**Crystals of space group P3m1: mean nearest-neighbour distance and band gap**

Here 9 crystals of space group P3m1 are set side by side by their mean nearest-neighbour distance and band gap. Every value was computed with r2SCAN+D3(BJ) using VASP 6.6.1.

| crystal | mean nearest-neighbour distance (Å) | band gap (eV) |
|---|---|---|
| TiPBr | 2.49 | 1.388 |
| Al3B5Sb8 | 2.26 | 0.000 |
| Ga7InTe3Se5 | 2.51 | 0.617 |
| Zr2SeS3 | 2.60 | 0.240 |
| NbSn3Se3S5 | 2.62 | 0.000 |
| NbMo2Se3S3 | 2.47 | 0.000 |
| SiSeS | 2.37 | 0.999 |
| MoSeS | 2.45 | 0.486 |
| Hf3TeSe5 | 2.69 | 0.000 |

Comparing the mean nearest-neighbour distance with the band gap reveals no obvious pattern among these crystals.